The table lists the mean nearest-neighbour distance and formation energy of 17 crystals that contain vanadium, as calculated with PBEsol in VASP 6.6.1.

```
crystal     structure  mean nearest-neighbour distance (Å)  formation energy (eV/atom)
V2GaInO8          P-1                                1.820                       -2.12
V3N5             Cmcm                                1.842                       -0.68
NbV3N5             Cm                                1.973                       -1.15
V2SiSnH2         Pmm2                                2.062                       -0.15
Ti2VW2N5         I4mm                                2.075                       -1.05
ZrTi3V2N6        Pmm2                                2.078                       -1.65
Ta2V3CN4           Cm                                2.078                       -1.11
NbVC2          P4/mmm                                2.148                       -0.50
VCr5Si2         P-4m2                                2.302                       -0.45
TaV2Co6Ni3       R-3m                                2.426                       -0.26
Zr2VRu3Si3       Amm2                                2.504                       -0.82
V5Sn             Cmmm                                2.527                       -0.05
VW2Si6           Immm                                2.565                       -0.48
VMo3             Cmmm                                2.629                       -0.07
ScVGe4           F222                                2.635                       -0.37
Hf7VSi8          Pmmm                                2.673                       -0.49
VCdSb2            R3m                                2.692                        0.40
```

Crystals with a larger mean nearest-neighbour distance tend to have a higher formation energy as well. An exception is found in Zr2VRu3Si3 and V2SiSnH2: although the mean nearest-neighbour distance of Zr2VRu3Si3 is larger (2.504 Å against 2.062 Å), its formation energy is lower than that of V2SiSnH2 (-0.82 eV/atom against -0.15 eV/atom).

Of all crystals listed, VCdSb2 has the largest mean nearest-neighbour distance (2.692 Å), while V2GaInO8 has the smallest (1.820 Å). For V2GaInO8 and V3N5, the mean nearest-neighbour distance is nearly equal (1.820 Å and 1.842 Å), while the formation energy differs markedly (-2.12 eV/atom and -0.68 eV/atom).